Calculated band gap and formation energy of crystals that contain calcium

For 12 crystals that contain calcium we tabulate the band gap and formation energy. These are computed results, obtained with PW91 using SIESTA.

\begin{tabular}{lrr}
\hline
crystal & band gap (eV) & formation energy (eV/atom) \\
\hline
CaPt5 (P6/mmm) & 0.000 & -0.56 \\
CaCu5 (P6/mmm) & 0.000 & -0.13 \\
CaBi3 (Cu3Au type) & 0.000 & -0.42 \\
CaMg2Sb2 (P-3m1) & 0.933 & -0.76 \\
SrCaScVO6 (I-4) & 1.521 & -3.14 \\
BaCaTi2O6 (P4/mmm) & 1.759 & -3.28 \\
SrCaTi2O6 (P4/mmm) & 1.815 & -3.31 \\
SrCaTi2O6 (Fm-3m) & 1.821 & -3.39 \\
CaH2 (Pnma) & 3.042 & -0.69 \\
CaI2 (Pnnm) & 3.424 & -1.91 \\
CaCl2 (Pnnm) & 5.304 & -2.61 \\
CaLiAlF6 (P312) & 7.652 & -3.73 \\
\hline
\end{tabular}

For the formation energy, the extremes are CaCu5 (-0.13 eV/atom) and CaLiAlF6 (-3.73 eV/atom), the former being the highest and the latter the lowest. The formation energy and the band gap tend to move in opposite directions: a higher formation energy mostly goes with a smaller band gap.

One case running against this is CaH2, whose formation energy (-0.69 eV/atom) exceeds that of SrCaScVO6 (-3.14 eV/atom) while its band gap (3.042 eV) is larger than that of SrCaScVO6 (1.521 eV). Of the crystals in the table, 4 contain oxygen. Their formation energy averages -3.28 eV/atom, against -1.35 eV/atom for the others.